### Crystals that contain bismuth: calculated elastic constant C13, density and elastic constant C11

Listed below are 15 crystals that contain bismuth, each with its elastic constant C13, density and elastic constant C11 as calculated with PET-OMat-S in UPET 0.3.1.

```
crystal	C13 (GPa)	density (g/cm³)	C11 (GPa)
K3Na3Bi2 (P-6m2)	4.35	3.2	18
Na5Sr2Bi3 (I4/mmm)	11.50	4.2	31
Al3BiSb2 (I-4m2)	32.72	4.7	85
Li6CoBi2 (P-62m)	-0.57	4.9	53
Sr2SnBiP2 (P4mm)	14.32	5.2	68
AlBBiAs (R3m)	27.30	5.9	129
CdGeBiN (P3m1)	29.68	7.0	80
Y2Ni2BiSb (R3m)	50.63	7.9	155
Y2CoAgBi2 (R3m)	47.27	8.5	112
TiCdBi2 (R-3m)	41.15	9.1	51
Bi2TeO2 (I4/mmm)	19.91	9.2	130
MnCrBi2 (P-3m1)	40.65	9.3	89
AuBiSe2 (R-3m)	51.87	9.5	78
Ag5Bi (R32)	57.10	10.3	85
PtBi4 (P4/nbm)	48.39	12.0	107
```

A higher elastic constant C13 is, for the most part, accompanied by a higher density. For Y2Ni2BiSb, the elastic constant C13 of 50.63 GPa exceeds the 40.65 GPa of MnCrBi2, yet its density is lower, 7.9 g/cm³ against 9.3 g/cm³, contrary to the trend. Between Li6CoBi2 and Ag5Bi lies the full spread in elastic constant C13, from −0.57 GPa to 57.10 GPa.